**Films that contain tantalum: computed electron affinity and minimum direct gap**

The electron affinity and minimum direct gap of 6 films that contain tantalum, calculated at the PW91 level with VASP, are listed in the table. The geometries used here were obtained from an earlier relaxation with PBEsol.

\begin{tabular}{lrrrr}
\hline
crystal & crystal structure & film & electron affinity (eV) & minimum direct gap (eV) \\
\hline
LiTaO3(11-20) & R3c & 10.3 Å & 3.40 & 3.48 \\
TiTaO4(110) & I4\_1md & 9.5 Å & 4.53 & 0.34 \\
Ta2O5(010) & Cmmm & 19.5 Å & 4.71 & 1.95 \\
YTaO4(010) & P2/c & 16.3 Å & 3.56 & 4.24 \\
Na2TaNbO6(11-20) & R-3 & 11.0 Å & 3.77 & 2.85 \\
TaGe2Sb(11-20) & R3m & 3.7 Å & 4.38 & 0.55 \\
\hline
\end{tabular}

A broad inverse correlation between minimum direct gap and electron affinity is observed, with a larger minimum direct gap mostly going together with a smaller electron affinity. This tendency is not followed by Ta2O5(010) and TiTaO4(110). Although the minimum direct gap of Ta2O5(010) is larger (1.95 eV against 0.34 eV), its electron affinity of 4.71 eV is larger than the 4.53 eV of TiTaO4(110). Among the crystals listed, Ta2O5(010) exhibits the largest electron affinity, at 4.71 eV, while LiTaO3(11-20) exhibits the smallest, at 3.40 eV.